Calculations with PBEsol in VASP were carried out for 8 films with (100) faces. The table lists the resulting mean nearest-neighbour distance, density of states near the Fermi level and surface energy.

```json
[
  {"crystal": "NbCoNiSi2(100)", "crystal structure": "I-4m2", "film": "7.1 Å", "mean nearest-neighbour distance (Å)": 2.2847, "DOS within 0.2 eV of the Fermi level (states/eV per atom)": 0.9, "surface energy (J/m²)": 2.7},
  {"crystal": "Ti2Ag2SiGe(100)", "crystal structure": "Pmn2_1", "film": "3.8 Å", "mean nearest-neighbour distance (Å)": 2.5737, "DOS within 0.2 eV of the Fermi level (states/eV per atom)": 0.8, "surface energy (J/m²)": 1.5},
  {"crystal": "Al3NiPtRh(100)", "crystal structure": "Amm2", "film": "4.2 Å", "mean nearest-neighbour distance (Å)": 2.5256, "DOS within 0.2 eV of the Fermi level (states/eV per atom)": 0.6, "surface energy (J/m²)": 1.7},
  {"crystal": "BaPd2As2(100)", "crystal structure": "I4/mmm", "film": "4.4 Å", "mean nearest-neighbour distance (Å)": 2.5803, "DOS within 0.2 eV of the Fermi level (states/eV per atom)": 0.5, "surface energy (J/m²)": 0.7},
  {"crystal": "Ti5NbN6(100)", "crystal structure": "C2/m", "film": "12.7 Å", "mean nearest-neighbour distance (Å)": 2.0650, "DOS within 0.2 eV of the Fermi level (states/eV per atom)": 0.4, "surface energy (J/m²)": 1.5},
  {"crystal": "TiAl2(100)", "crystal structure": "Cmmm", "film": "3.9 Å", "mean nearest-neighbour distance (Å)": 2.7531, "DOS within 0.2 eV of the Fermi level (states/eV per atom)": 0.8, "surface energy (J/m²)": 1.9},
  {"crystal": "Zr4CuAg(100)", "crystal structure": "C2/m", "film": "22.7 Å", "mean nearest-neighbour distance (Å)": 2.8495, "DOS within 0.2 eV of the Fermi level (states/eV per atom)": 1.0, "surface energy (J/m²)": 2.3},
  {"crystal": "CuAu3Sn4(100)", "crystal structure": "C2/m", "film": "10.8 Å", "mean nearest-neighbour distance (Å)": 2.6398, "DOS within 0.2 eV of the Fermi level (states/eV per atom)": 0.5, "surface energy (J/m²)": 1.0}
]
```

The density of states near the Fermi level was highest for Zr4CuAg(100) (1.0 states/eV per atom) and lowest for Ti5NbN6(100) (0.4 states/eV per atom). A higher density of states near the Fermi level mostly went together with a higher surface energy. The trend did not hold for Ti2Ag2SiGe(100) compared with Al3NiPtRh(100). Although Ti2Ag2SiGe(100) had the higher density of states near the Fermi level (0.8 states/eV per atom versus 0.6 states/eV per atom), its surface energy (1.5 J/m²) was lower than that of Al3NiPtRh(100) (1.7 J/m²).